## Fermi velocity, volume per atom and formation energy of selected crystals that contain molybdenum

Below, 9 crystals that contain molybdenum with their Fermi velocity, volume per atom and formation energy, each value calculated at the PW91 level in SIESTA.

| crystal | mean Fermi velocity (×10⁵ m/s) | volume per atom (Å³) | formation energy (eV/atom) |
|---|---|---|---|
| ZrMoN2 (R-3m) | 4.633 | 11.190 | -1.2126 |
| NbMoN2 (P-6m2) | 3.724 | 10.528 | -0.8537 |
| IrMo (Pmma) | 5.610 | 14.977 | -0.3417 |
| AlRu2Mo (Heusler) | 2.316 | 14.418 | -0.3127 |
| PtWMo2 (P4/mmm) | 5.868 | 15.729 | -0.0682 |
| AlCoMo2 (F-43m) | 2.049 | 14.199 | -0.0443 |
| WMo2 (Fmmm) | 7.113 | 15.995 | 0.0001 |
| W3Mo (Cmmm) | 7.374 | 16.091 | 0.0021 |
| AgMo (Pmma) | 3.705 | 16.581 | 0.4924 |

- The volume per atom of AgMo is the largest in the set (16.581 Å³), and that of NbMoN2 is the smallest (10.528 Å³).
- Crystals with a higher formation energy tend to have a larger volume per atom as well, though not without exceptions.
- Compare AlCoMo2 with IrMo: formation energy -0.0443 eV/atom against -0.3417 eV/atom, so AlCoMo2 has the higher formation energy. Its volume per atom, 14.199 Å³, is still smaller than the 14.977 Å³ of IrMo.